Table contents: outward shift of the neighbours, maximum gap near the Fermi level, maximum atomic spin moment and maximum shift of a host atom of 9 point defects in crystals that contain scandium, from PBEsol calculations performed with the unnamed code.

```
crystal,crystal structure,defect,mean outward shift of neighbours (Å),max. gap near the Fermi level (eV),max. spin moment of an atom (μB),max. shift of a host atom (Å)
Y2Sc4O9,R3,"Sc vacancy (5-fold site), cell of 59 atoms",0.34,3.039,0.34,1.4
ScInCS,P3m1,"In vacancy, cell of 35 atoms",1.07,0.599,0.12,1.1
ScHfTaO6,P4_2nm,"Ta vacancy, cell of 35 atoms",0.29,2.337,0.94,0.9
ScZnAlO4,R3m,"Al vacancy, cell of 27 atoms",0.26,3.276,0.31,0.9
LuScSi2O7,C2,"Si vacancy, cell of 32 atoms",0.14,3.892,0.90,0.6
ScAl3O6,R3,"Al vacancy (site 1 of 3), cell of 39 atoms",0.19,4.711,0.36,0.4
ScInCu2O4,P-3m1,"In vacancy, −1% biaxial strain in the (0001) plane, cell of 31 atoms",0.16,1.560,0.22,0.3
ScGaIn2O6,R3,"Sc vacancy, cell of 39 atoms",0.17,2.158,0.39,0.3
Sc2AlGaO6,R3,"Sc vacancy (site 2 of 2), cell of 39 atoms",0.18,4.311,0.34,0.2
```

The In vacancy in ScInCS has the largest outward shift of the neighbours in the table (1.07 Å), and the Si vacancy in LuScSi2O7 has the smallest outward shift of the neighbours (0.14 Å). A larger outward shift of the neighbours is mostly accompanied by a larger maximum shift of a host atom. The Sc vacancy in Sc2AlGaO6 deviates from this trend: its outward shift of the neighbours (0.18 Å) exceeds that of the Si vacancy in LuScSi2O7 (0.14 Å), yet its maximum shift of a host atom (0.2 Å) is smaller than that of the Si vacancy in LuScSi2O7 (0.6 Å).